### The mean nearest-neighbour distance, band gap and density of crystals of space group Pm

The table below lists the mean nearest-neighbour distance, band gap and density of 6 crystals of space group Pm, all calculated with GFN1-xTB in tblite 0.8.0.

| crystal | mean nearest-neighbour distance (Å) | band gap (eV) | density (g/cm³) |
|---|---|---|---|
| NbW3SeS7 | 2.42 | 0.0 | 7.703 |
| Si5GeN8 | 1.77 | 3.9 | 3.335 |
| Si5SnN8 | 1.77 | 1.6 | 3.807 |
| AuB3As3 | 1.88 | 0.0 | 5.836 |
| Si5PbN8 | 1.78 | 2.1 | 4.417 |
| Si3Ge2C | 2.18 | 0.0 | 3.606 |

In the series Si5GeN8 3.9 eV, Si5SnN8 1.6 eV, Si5PbN8 2.1 eV, where only one element changes down its group, the band gap neither rises nor falls consistently. Crystals with a larger band gap tend to have a smaller mean nearest-neighbour distance, though not necessarily without exceptions. Si5PbN8 and Si5SnN8 run against this pattern. Si5PbN8 has the larger band gap (2.1 eV vs. 1.6 eV), and still its mean nearest-neighbour distance, 1.78 Å, is larger than the 1.77 Å found for Si5SnN8. Averaged over the 3 crystals that contain nitrogen, the band gap is 2.5 eV. For the remaining crystals it is 0.0 eV.